# Computed values of density of states near the Fermi level, minimum optical phonon frequency, maximum zone-centre phonon frequency without LO shift and volume per atom for crystals that contain molybdenum

The density of states near the Fermi level, minimum optical phonon frequency, maximum zone-centre phonon frequency without LO shift and volume per atom of 15 crystals that contain molybdenum were obtained from PBEsol calculations run in the unnamed code, and the results are tabulated here.

```
crystal,DOS within 0.2 eV of the Fermi level (states/eV per atom),min. optical phonon at Γ (cm⁻¹),"max. phonon at Γ, no LO shift (cm⁻¹)",volume per atom (Å³)
TiNbMo (I4mm),1.4,146.58,237.04,16.2
CuIrMo2 (P4mm),1.2,45.59,217.16,14.2
ZrNbMo2 (P2/m),1.1,137.22,245.00,17.1
TiCo3Rh3Mo (P4mm),0.8,149.38,265.67,12.5
Al3Mo (Cu3Au type),0.8,206.35,352.15,14.9
Ti2Pd3MoGe3 (Amm2),0.8,98.53,271.94,15.1
AgMo3 (Cu3Au type),0.6,158.74,237.39,15.4
PtRhMo2 (Pmm2),0.6,121.29,229.54,14.5
MoO2 (P4_2/mnm),0.5,145.81,618.44,11.2
Ta3Mo5 (Im-3m),0.5,141.24,249.58,16.1
ZrTiMoN3 (I4mm),0.5,78.38,616.05,10.4
Ti2NbMoN4 (Cmmm),0.5,-142.10,612.03,9.8
MoP (P6_3/mmc),0.4,122.45,457.93,14.1
MoSiGe (F222),0.3,113.82,362.33,14.1
Nb2MoCN2 (P-6m2),0.3,162.80,694.49,10.6
```

In most cases, a higher density of states near the Fermi level went with a lower maximum zone-centre phonon frequency without LO shift. One counterexample was MoO2, whose density of states near the Fermi level of 0.5 states/eV per atom was higher than that of MoSiGe, at 0.3 states/eV per atom. Its maximum zone-centre phonon frequency without LO shift, 618.44 cm⁻¹, was nevertheless higher than the 362.33 cm⁻¹ found for MoSiGe. The values for ZrNbMo2 and PtRhMo2 did not follow the tendency either. The density of states near the Fermi level was 1.1 states/eV per atom for ZrNbMo2 and 0.6 states/eV per atom for PtRhMo2, so it was higher for ZrNbMo2, and yet the maximum zone-centre phonon frequency without LO shift of ZrNbMo2, at 245.00 cm⁻¹, was higher than the 229.54 cm⁻¹ of PtRhMo2. A mean maximum zone-centre phonon frequency without LO shift of 640.86 cm⁻¹ was found for the 3 crystals that contain nitrogen, compared with 312.01 cm⁻¹ for the remaining ones.

The phonon frequencies below included negative values. By convention these represented imaginary frequencies, and they marked the structure as not stable in this form.